Calculated values of density of states near the Fermi level, change in volume per atom and distance to the site's neighbours for point defects in crystals that contain molybdenum

We report the density of states near the Fermi level, change in volume per atom and distance to the site's neighbours of 10 point defects in crystals that contain molybdenum. Each value was calculated with r2SCAN, as implemented in the unnamed code.

```
crystal    crystal structure                      defect  DOS within 0.4 eV of the Fermi level (states/eV per atom)  change in volume (%)  mean distance to neighbours (Å)
MoSi7C8                  R3m                     12.5% N                                                       0.21                −0.890                           1.8922
NbMo3C2N2               P3m1   B-doped, cell of 32 atoms                                                       0.29                 0.590                           2.2202
Ta3Mo3N4                P4mm                       25% O                                                       0.31                 0.353                           2.2234
NbMoN2                  Pmm2                     12.5% C                                                       0.32                 0.435                           2.2038
WMo7N8                 P-6m2                     3.12% B                                                       0.36                 0.358                           2.1787
Ti4Mo4C5                  Cm  Mg-doped, cell of 26 atoms                                                       0.50                 0.830                           2.2766
Mo3P2C                   R32   O-doped, cell of 24 atoms                                                       0.52                 0.513                           2.3871
WMo2                    C2/m                    6.25% Pb                                                       0.53                 1.764                           2.8308
Mo                       bcc                    3.12% Sr                                                       0.57                 1.901                           2.8495
W2Mo3Si3                Ibam                    8.33% Bi                                                       0.58                 3.190                           2.7164
```

Crystals with a larger distance to the site's neighbours tend to have a higher density of states near the Fermi level as well. The trend does not hold for B-doped NbMo3C2N2 and WMo7N8 with 3.12% B. Although the distance to the site's neighbours of B-doped NbMo3C2N2 is larger (2.2202 Å compared with 2.1787 Å), its density of states near the Fermi level is lower, at 0.29 states/eV per atom against 0.36 states/eV per atom. The distance to the site's neighbours spans from 1.8922 Å for MoSi7C8 with 12.5% N to 2.8495 Å for Mo with 3.12% Sr.